## Crystals of space group Imm2: shear modulus and lattice thermal conductivity at 300 K

Calculated with PBEsol in the unnamed plane-wave code: shear modulus and lattice thermal conductivity at 300 K of 15 crystals of space group Imm2.

```
crystal	shear modulus (GPa)	lattice thermal conductivity at 300 K (W/(m K))
Ga2In3N5	68.98	57.62
Al2Ga2InP5	44.65	28.13
AlGa2Sb2As	33.77	21.73
In5As4P	27.49	20.58
Ga3Sb2P	36.66	17.88
Ga2InSb3	26.45	13.05
AgSi2P3	41.11	12.90
In5SbAs4	25.10	11.06
In5Sb3As2	22.58	8.91
GaIn4Sb2P3	27.57	8.00
AuSi2P3	45.86	7.97
Cd3TeSeS	15.21	4.32
BeHg2S3	24.96	2.02
ZnCdHgTe3	16.54	1.90
MgHg2S3	16.30	1.60
```

Shear modulus and lattice thermal conductivity at 300 K tend to rise together. A higher shear modulus usually comes with a higher lattice thermal conductivity at 300 K. Against the trend, AuSi2P3 has a higher shear modulus than In5As4P, 45.86 GPa against 27.49 GPa, and a lattice thermal conductivity at 300 K that is lower, 7.97 W/(m K) against 20.58 W/(m K).

Mean shear modulus: 18.82 GPa for the 3 crystals that contain sulfur, 34.73 GPa for the others. Ga2In3N5 has the highest shear modulus in the table, 68.98 GPa. Cd3TeSeS has the lowest, 15.21 GPa.